### Notes on crystals that contain magnesium: shear modulus and mean nearest-neighbour distance

The table below covers 14 crystals that contain magnesium. Its columns give the shear modulus and mean nearest-neighbour distance. None of these values was measured. They come from MACE-MPA-0 calculations in MACE.

```
crystal,structure,shear modulus (GPa),mean nearest-neighbour distance (Å)
Mg2AlCuTe4,I-42m,15.6,2.69
Mg4Se3S5,P1,16.5,2.35
LiMg2Hg,Heusler,18.5,2.93
Mg7V,Fm-3m,19.8,3.13
MgZnSiS4,Imma,27.4,2.36
MgTiS3,P1,27.4,2.38
MgWH2O5,P-1,28.1,1.56
MgHgSi2S6,R3,29.8,2.35
MgZnCdO3,P1,30.4,2.02
Mg3ZnHg2O6,C2,30.6,2.04
SrMgO4,P2_1/c,36.5,1.76
MgZnPt6O8,Pm-3,42.7,2.11
LaMg2TaO6,C2/m,46.2,2.02
Mg3RuC4,Immm,53.6,1.83
```

The highest shear modulus belongs to Mg3RuC4 (53.6 GPa). The lowest shear modulus belongs to Mg2AlCuTe4 (15.6 GPa). Crystals with a larger mean nearest-neighbour distance tend to have a lower shear modulus.

The tendency does not always hold. For MgZnPt6O8 the mean nearest-neighbour distance is 2.11 Å, for MgWH2O5 it is 1.56 Å. The shear modulus of MgZnPt6O8 is 42.7 GPa, which is higher than the 28.1 GPa of MgWH2O5. Mg3ZnHg2O6 and LaMg2TaO6 have nearly the same mean nearest-neighbour distance, 2.04 Å and 2.02 Å. Their shear modulus differs clearly: 30.6 GPa against 46.2 GPa.